### Crystals that contain magnesium: band gaps

The band gaps shown here for 7 crystals that contain magnesium are calculated values. VASP was used, with HSE06 as the method. All structures had been relaxed beforehand, with PBE. The mean atomic mass is derived from the formula of each crystal rather than calculated.

```
crystal	band gap (eV)	mean atomic mass (u)
Mg2Ge (antifluorite)	0.546	40.41
CaMgGe (half-Heusler)	1.099	45.67
MgGeAs2 (I-42d)	1.273	61.69
MgCu2S2 (P-4m2)	1.406	43.10
MgZn7O8 (Pm)	2.655	38.12
Mg2SeS (F-43m)	3.696	39.91
Mg2ZnSiO5 (Cmme)	4.007	24.67
```

In general, the band gap is smaller where the mean atomic mass is higher. MgGeAs2 and Mg2Ge go against this. Although the mean atomic mass of MgGeAs2 (61.69 u) is higher than that of Mg2Ge (40.41 u), a larger band gap is obtained for MgGeAs2: 1.273 eV against 0.546 eV. For Mg2Ge and Mg2SeS, almost equal values of mean atomic mass are found, 40.41 u and 39.91 u, while the band gap differs clearly: 0.546 eV against 3.696 eV.